Each row of the table belongs to one of 7 films with (110) faces that contain sulfur and gives ionisation energy, electron affinity, minimum direct gap and mean nearest-neighbour distance, calculated with r2SCAN in GPAW 26.7.0.

| crystal | crystal structure | film | ionisation energy (eV) | electron affinity (eV) | minimum direct gap (eV) | mean nearest-neighbour distance (Å) |
|---|---|---|---|---|---|---|
| SrS(110) | rock salt | 16.9 Å | 4.271 | 1.8 | 2.5 | 2.957 |
| Li2S(110) | antifluorite | 8.1 Å | 5.615 | 1.5 | 4.1 | 2.409 |
| Ga2GeS(110) | I-42d | 4.0 Å | 5.395 | 3.6 | 1.8 | 2.367 |
| Ga2SeS(110) | Pmn2_1 | 10.4 Å | 5.875 | 4.1 | 1.8 | 2.337 |
| GaCuS2(110) | I-42d | 9.4 Å | 5.528 | 3.8 | 1.7 | 2.254 |
| ZnS(110) | zinc blende | 3.8 Å | 6.321 | 3.0 | 3.3 | 2.241 |
| BeS(110) | zinc blende | 10.3 Å | 6.777 | 3.3 | 4.0 | 2.067 |

Looking at the mean nearest-neighbour distance alone, the range runs from 2.067 Å for BeS(110) to 2.957 Å for SrS(110). Crystals with a larger mean nearest-neighbour distance mostly have a lower ionisation energy, though not without exceptions. Li2S(110) runs against this: its mean nearest-neighbour distance is larger than that of Ga2GeS(110) (2.409 Å against 2.367 Å), yet its ionisation energy, 5.615 eV, is higher than the 5.395 eV of Ga2GeS(110).